Calculated band gaps for crystals of space group Pn-3m

Using VASP 6.6.1 at the HSEsol level, we computed the band gaps of 6 crystals of space group Pn-3m. The table collects these results. Before the calculations, all structures were relaxed with a different method, PBEsol. The mean atomic mass in the table is not a result of the calculations. It follows from the formula alone.

```
crystal  band gap (eV)  mean atomic mass (u)
Hg3Bi2           0.000                203.95
Sn3Bi2           0.000                154.82
In2O             0.000                 81.88
Ag2O             1.190                 77.25
Na2O             1.811                 20.66
Li2O             4.117                  9.96
```

Compare the band gap with the mean atomic mass: where the first is larger, the second is usually lower.